Table of ionisation energy and band gap for films that contain selenium

SIESTA was used with PBE for all entries. The table holds ionisation energy and band gap. It covers 9 films that contain selenium. The crystal structures were relaxed beforehand with r2SCAN.

```
crystal,crystal structure,film,ionisation energy (eV),band gap (eV)
InCuSeS(010),Cc,4.0 Å,5.317,1.64
ZnCdSeS(11-20),R3m,10.0 Å,5.726,1.74
Zn2SeS(11-20),P3m1,3.9 Å,6.057,3.55
Zn5TeSe2S2(100),Imm2,8.0 Å,5.133,1.86
RbBSe3(001),P2_1/c,11.9 Å,4.472,1.63
BaSe2(010),C2/c,4.8 Å,5.189,1.30
Zn5Te4Se(11-20),R3m,8.5 Å,5.316,2.03
SnPbSe2(11-20),R-3m,17.3 Å,4.333,0.62
Cd2HgSeS2(010),Cm,4.1 Å,5.786,2.03
```

The ionisation energy tends to follow the band gap. Crystals whose band gap is larger mostly have an ionisation energy that is higher. Not every pair fits. Zn5TeSe2S2(100) has the larger band gap, 1.86 eV compared with 1.64 eV for InCuSeS(010). Its ionisation energy, 5.133 eV, is lower than the 5.317 eV of InCuSeS(010). Zn5Te4Se(11-20) and ZnCdSeS(11-20) break the tendency too. Zn5Te4Se(11-20) has the larger band gap, with 2.03 eV against 1.74 eV. Yet its ionisation energy is lower. It is 5.316 eV, against 5.726 eV for ZnCdSeS(11-20). Averages help here. The 5 crystals that contain sulfur reach a mean ionisation energy of 5.604 eV. The rest give a mean of 4.828 eV. Among these crystals, Zn2SeS(11-20) has the highest ionisation energy. SnPbSe2(11-20) has the lowest one.